Table of mean nearest-neighbour distance, bulk modulus and elastic constant C33 for crystals of space group P-3m1

Calculated with SevenNet-l3i5 in SevenNet: mean nearest-neighbour distance, bulk modulus and elastic constant C33 for 12 crystals of space group P-3m1.

```
crystal	mean nearest-neighbour distance (Å)	bulk modulus (GPa)	C33 (GPa)
Zn2SnTeSe2	2.778	54.1	81
ZrCrN2	2.158	180.5	419
MgCu2SiO4	1.880	164.6	356
Sc2GaInO6	2.088	153.1	247
LuScAl2O6	1.931	186.7	275
ZnNiSn2	2.600	64.5	130
Co2IrSi6	2.305	164.6	238
Ti3Cr3Al2C4	2.147	185.2	269
Ti3Ni2	2.543	105.3	119
La2ScIn9	3.223	47.5	73
Lu2YF9	2.220	92.5	304
Ba2SrO3	2.720	73.0	132
```

On the whole, mean nearest-neighbour distance runs against elastic constant C33: the higher the elastic constant C33, the smaller the mean nearest-neighbour distance, with exceptions. Compare ZrCrN2 and LuScAl2O6. ZrCrN2 has a higher elastic constant C33 (419 GPa vs 275 GPa), but its mean nearest-neighbour distance is larger: 2.158 Å vs 1.931 Å. Elastic constant C33 is highest for ZrCrN2 (419 GPa) and lowest for La2ScIn9 (73 GPa).